Crystals of four elements: density, product of resistivity and mean free path and basal-plane Drude plasma energy

For 9 crystals of four elements, the density, product of resistivity and mean free path and basal-plane Drude plasma energy were calculated with PBE, using VASP. The results are given in the following table. Mean atomic masses follow from the formulas alone and are not part of the computed results.

```
crystal    structure  mean atomic mass (u)  density (g/cm³)  resistivity × mean free path (×10⁻¹⁶ Ω m²)  basal-plane Drude plasma energy (eV)
CuAgSnBi        P3m1                124.78             8.97                                       12.06                                  7.22
InAuPd3Sn       P3m1                124.96            11.78                                        9.76                                  6.82
TiCrCN           R3m                 31.47             5.60                                        9.01                                  4.72
TiTaAlRu        P4mm                 89.22             9.19                                        9.29                                  4.54
HfWCN           P3m1                 97.09            14.26                                       15.71                                  4.29
ZrNiRuSi2      I-4m2                 61.43             6.94                                       12.60                                  3.84
TaNbMoP3          R3                 77.12             8.27                                       15.63                                  3.50
TaInCoRu        P4mm                113.94            12.02                                       18.38                                  3.06
TiAlCoIr        P4mm                 81.50             9.98                                       18.34                                  2.95
```

In general, the product of resistivity and mean free path is smaller where the basal-plane Drude plasma energy is higher. Compared with TiCrCN, CuAgSnBi has a higher basal-plane Drude plasma energy, 7.22 eV against 4.72 eV. Its product of resistivity and mean free path, however, is larger: 12.06 ×10⁻¹⁶ Ω m² against 9.01 ×10⁻¹⁶ Ω m².